### Calculated shortest interatomic distance and band gap of crystals that contain bromine

This report covers 13 crystals that contain bromine. For each of them I calculated the shortest interatomic distance and band gap with PBEsol in the unnamed plane-wave code, and the table gives the values.

| crystal | structure | shortest distance (Å) | band gap (eV) |
|---|---|---|---|
| NaBr | rock salt | 2.964 | 4.1 |
| RbBr | rock salt | 3.422 | 4.2 |
| LiBr | wurtzite | 2.514 | 4.8 |
| BeBr2 | Ibam | 2.182 | 5.2 |
| KBr | rock salt | 3.275 | 4.3 |
| Li2MnBr4 | Cmmm | 2.651 | 1.5 |
| PbBrF | PbFCl type | 2.523 | 2.5 |
| BaBrF | PbFCl type | 2.619 | 4.6 |
| RuBr3 | P6_3/mcm | 2.475 | 0.0 |
| RbGeBr3 | P2_1/m | 2.480 | 2.9 |
| TlBr | rock salt | 3.280 | 1.8 |
| LiBr | rock salt | 2.706 | 5.0 |
| SnBr2 | fluorite | 3.108 | 2.0 |

The shortest interatomic distance ranges from 2.182 Å for BeBr2 to 3.422 Å for RbBr. I see no clear relation between band gap and shortest interatomic distance in this table. Replacing one element by the members below it in its group raises the shortest interatomic distance at every step: LiBr (rock salt) 2.706 Å, NaBr 2.964 Å, KBr 3.275 Å, RbBr 3.422 Å.